For each of 15 films that contain oxygen, the electron affinity, ionisation energy and band gap were calculated with PBEsol using GPAW 26.7.0 and are given in the table below. The geometries used here come from an earlier relaxation with PBE.

\begin{tabular}{lrrrrr}
\hline
crystal & crystal structure & film & electron affinity (eV) & ionisation energy (eV) & band gap (eV) \\
\hline
BaO(110) & rock salt & 9.9 Å & 1.248 & 2.69 & 1.4 \\
LiCuO(110) & I4/mmm & 12.0 Å & 2.393 & 3.98 & 1.6 \\
Cu2O(111) & Pn-3m & 7.5 Å & 3.994 & 4.52 & 0.5 \\
MgO(110) & rock salt & 15.0 Å & 2.568 & 4.70 & 2.1 \\
Bi2SO2(101) & I4/mmm & 11.1 Å & 3.243 & 4.87 & 1.6 \\
Bi2SeO2(101) & I4/mmm & 3.7 Å & 3.388 & 4.94 & 1.6 \\
MgSiO3(0001) & R-3 & 9.1 Å & 1.020 & 5.16 & 4.1 \\
MgBeO2(11-20) & P3m1 & 6.1 Å & 2.187 & 5.67 & 3.5 \\
Ta2O5(010) & Pmmn & 19.7 Å & 4.858 & 5.67 & 0.8 \\
InGaZnO4(11-20) & R3m & 5.0 Å & 4.923 & 5.96 & 1.0 \\
ZrHfO4(100) & I-4m2 & 6.0 Å & 2.945 & 6.51 & 3.6 \\
CaV2O6(110) & C2/m & 13.8 Å & 4.889 & 7.26 & 2.4 \\
GeSnO4(010) & P2\_1/c & 9.9 Å & 6.645 & 7.60 & 1.0 \\
GeO2(110) & rutile & 9.5 Å & 6.563 & 7.60 & 1.0 \\
SiO2(0001) & P3\_121 & 12.9 Å & 4.711 & 8.40 & 3.7 \\
\hline
\end{tabular}

Most crystals with a higher ionisation energy also show a larger electron affinity. MgBeO2(11-20) departs from the tendency relative to Cu2O(111): a higher ionisation energy (5.67 eV against 4.52 eV) with a smaller electron affinity (2.187 eV against 3.994 eV). Likewise, MgSiO3(0001) and LiCuO(110) do not follow the tendency: although the ionisation energy of MgSiO3(0001) (5.16 eV) is higher than that of LiCuO(110) (3.98 eV), the electron affinity of MgSiO3(0001) (1.020 eV) is smaller than that of LiCuO(110) (2.393 eV). The extremes of ionisation energy are 8.40 eV for SiO2(0001) and 2.69 eV for BaO(110).